For 10 point defects in crystals that contain oxygen, the maximum atomic spin moment and maximum gap near the Fermi level were calculated with the unnamed plane-wave code at the HSE06+D3(BJ) level and are given in the table. All structures used here had previously been relaxed with r2SCAN.

```
crystal	crystal structure	defect	max. spin moment of an atom (μB)	max. gap near the Fermi level (eV)
Ge2SnO6	C2	Bi-doped, cell of 36 atoms	0.20	1.676
NaTi2BiO6	R3	Bi vacancy, cell of 39 atoms	0.22	1.835
Mg2ZnO3	P-3m1	Cu-doped, cell of 48 atoms	0.63	2.180
AlHO2	Pa-3	P-doped, cell of 32 atoms	0.19	2.253
Zn3TeO6	R3	Zn vacancy (site 3 of 3), cell of 39 atoms	0.19	2.636
ScInSi2O7	C2	Sc interstitial, cell of 34 atoms	0.27	2.889
Na2SO4	Fddd	Cl-doped, cell of 28 atoms	0.13	2.973
LuScSi2O7	C2	Si vacancy, cell of 32 atoms	0.86	3.233
NbAlO4	Pbcn	Sn-doped, cell of 48 atoms	0.43	3.322
Th2SiGeO8	I-4m2	In-doped, cell of 48 atoms	0.06	5.736
```

The Si vacancy in LuScSi2O7 has the largest maximum atomic spin moment (0.86 μB) and In-doped Th2SiGeO8 the smallest (0.06 μB). A clear trend of the maximum gap near the Fermi level with the maximum atomic spin moment is not found for these crystals.